## Computed density, band gap and volume per atom, crystals of three elements

Given: the density, band gap and volume per atom of 9 crystals of three elements, as calculated with AM05 in SIESTA 5.4.2.

```
crystal   structure  density (g/cm³)  band gap (eV)  volume per atom (Å³)
Na2BrCl      P4/nmm              2.6            4.5                 25.31
Cs3LiBr4      Pm-3m              3.4            3.7                 44.23
Al10NiMo       P312              4.0            0.0                 14.83
Sr3HfF10       Pmmm              5.7            4.8                 13.17
Sr2MoO4      I4/mmm              5.7            0.0                 13.93
BeCdO2         P3m1              5.7            0.7                 11.10
TiNi4Si3         R3              6.5            0.0                 11.66
ZnPbF4       Cmc2_1              6.8            4.6                 14.29
CoPtO2         R-3m             11.8            0.0                 10.10
```

The highest density belongs to CoPtO2, at 11.8 g/cm³, and the lowest density to Na2BrCl, at 2.6 g/cm³. Crystals with a higher density mostly have a smaller volume per atom. Compare ZnPbF4 and BeCdO2: ZnPbF4 has the higher density (6.8 g/cm³, 5.7 g/cm³), but the larger volume per atom (14.29 Å³, 11.10 Å³). ZnPbF4 has the larger volume per atom yet is the denser of the two. The reason is its heavier atoms: the mean atomic mass is 58.1 u for ZnPbF4 against 38.4 u for BeCdO2, and density is mean atomic mass over volume per atom. The mean density is 7.7 g/cm³ among the 3 crystals that contain oxygen and 4.8 g/cm³ among the rest.